For 12 films with (11-20) faces I have put together the mean nearest-neighbour distance and surface energy below. None of these numbers are measured. They come from PET-OMAD-S+D3(BJ) calculations run in UPET.

```
crystal            crystal structure    film  mean nearest-neighbour distance (Å)  surface energy (J/m²)
GaAlN2(11-20)                   P3m1   4.7 Å                               1.8446                   2.56
Al5As2P3(11-20)                  R3m   3.9 Å                               2.3310                   1.01
Al2AsP(11-20)                    R3m   9.9 Å                               2.3548                   1.15
Al2InP3(11-20)                  P3m1   5.9 Å                               2.3598                   1.18
Zn2Cd2TeS3(11-20)               P3m1   8.1 Å                               2.3717                   0.43
Al2SbP(11-20)                    R3m  18.5 Å                               2.4157                   0.85
GaAlAs2(11-20)                   R3m  10.1 Å                               2.4230                   1.00
Cd2PI(11-20)                    P3m1   4.3 Å                               2.5329                   0.42
ZnTe(11-20)                 wurtzite   8.6 Å                               2.5704                   0.54
YAgSe2(11-20)                   P3m1   6.2 Å                               2.5935                   0.90
CdPbTeSe(11-20)                 P3m1   6.9 Å                               2.7052                   0.37
K4ZnAs2(11-20)                  R-3m   8.5 Å                               2.7961                   0.47
```

The surface energy is highest for GaAlN2(11-20) (2.56 J/m²) and lowest for CdPbTeSe(11-20) (0.37 J/m²). The mean nearest-neighbour distance and the surface energy mostly move in opposite directions here, with a larger mean nearest-neighbour distance usually meaning a lower surface energy.

An example that does not fit is YAgSe2(11-20), whose mean nearest-neighbour distance of 2.5935 Å is larger than the 2.3717 Å of Zn2Cd2TeS3(11-20), while its surface energy, at 0.90 J/m², is higher than the 0.43 J/m² of Zn2Cd2TeS3(11-20). A further case is Al2InP3(11-20) compared with Al5As2P3(11-20). Its mean nearest-neighbour distance is larger, 2.3598 Å rather than 2.3310 Å, while its surface energy is higher, 1.18 J/m² rather than 1.01 J/m². The 6 crystals that contain aluminium have a mean surface energy of 1.29 J/m², the others one of 0.52 J/m².